We calculated the gap between filled and empty levels and change in volume per atom of 6 chromium-doped crystals that contain selenium with r2SCAN+rVV10 in the unnamed plane-wave code, and the table collects the results.

| crystal | crystal structure | defect | gap between filled and empty levels (eV) | change in volume (%) |
|---|---|---|---|---|
| WSe2 | P6_3/mmc | Cr-doped, cell of 24 atoms | 0.802 | -0.9 |
| WMo3Te7Se | P3m1 | Cr-doped, cell of 48 atoms | 0.642 | -0.3 |
| MnGa2Se4 | I-4 | Cr-doped, cell of 35 atoms | 0.565 | 0.3 |
| PbSe | rock salt | Cr-doped, cell of 54 atoms | 0.000 | -1.3 |
| InSe | R3m | Cr-doped, cell of 28 atoms | 0.000 | -3.7 |
| GaCuSe2 | I-42d | Cr-doped, cell of 32 atoms | 0.000 | 1.4 |

The change in volume per atom does not follow the gap between filled and empty levels in any clear way here.